Summary of mean nearest-neighbour distance and density in crystals of space group Imm2 that contain carbon

For 14 crystals of space group Imm2 that contain carbon, mean nearest-neighbour distance and density were calculated with PET-OMAD-S in UPET and are tabulated below. The column of mean atomic mass needs no calculation, since the formula fixes it.

| crystal | mean nearest-neighbour distance (Å) | mean atomic mass (u) | density (g/cm³) |
|---|---|---|---|
| Ge2SnPb2C | 2.5005 | 115.1 | 7.4 |
| HfTaMoC3 | 2.2135 | 81.9 | 12.3 |
| Zr2Hf2CN3 | 2.2529 | 74.2 | 10.4 |
| SiGe8C | 2.3234 | 62.1 | 5.2 |
| ZrHfNb3CN4 | 2.1942 | 61.6 | 9.2 |
| LiAuB2C2 | 1.8167 | 41.6 | 7.2 |
| Si4SnC | 2.2072 | 40.5 | 3.7 |
| Si7Ge4C3 | 2.1347 | 37.4 | 3.9 |
| Si4SnC5 | 1.9068 | 29.1 | 4.3 |
| LiInB2C2 | 1.8433 | 27.9 | 4.0 |
| LiAgB2C2 | 1.8664 | 26.7 | 4.9 |
| Si7C3 | 1.9015 | 23.3 | 2.9 |
| LiCuB2C2 | 1.7514 | 19.4 | 4.0 |
| SiGeC14 | 1.5907 | 16.8 | 4.0 |

A higher mean atomic mass mostly goes with a larger mean nearest-neighbour distance. One case against the tendency is LiAuB2C2 versus Si4SnC5: mean atomic mass 41.6 u against 29.1 u, but mean nearest-neighbour distance 1.8167 Å against 1.9068 Å, so the mean nearest-neighbour distance of LiAuB2C2 is smaller.